The table below lists the elastic constant C12 and Young's modulus of 9 crystals of space group R3m. All values were calculated with AM05 in SIESTA.

```
crystal    C12 (GPa)  Young's modulus (GPa)
MgHgS2         45.30                     45
Mg2Zn3Se5      41.60                     54
KLaBrN         40.49                     55
GaAlSb2        31.42                     78
GaAlAs2        42.17                    105
MgSnN2         85.77                    134
MgGeN2         86.04                    165
BaTiO3         71.32                    171
AlInO3        144.78                    224
```

In this table, a higher elastic constant C12 mostly goes along with a higher Young's modulus. GaAlSb2 and MgHgS2 are one counterexample. The elastic constant C12 of MgHgS2 (45.30 GPa) is higher than that of GaAlSb2 (31.42 GPa), but the Young's modulus of MgHgS2 (45 GPa) is lower than that of GaAlSb2 (78 GPa).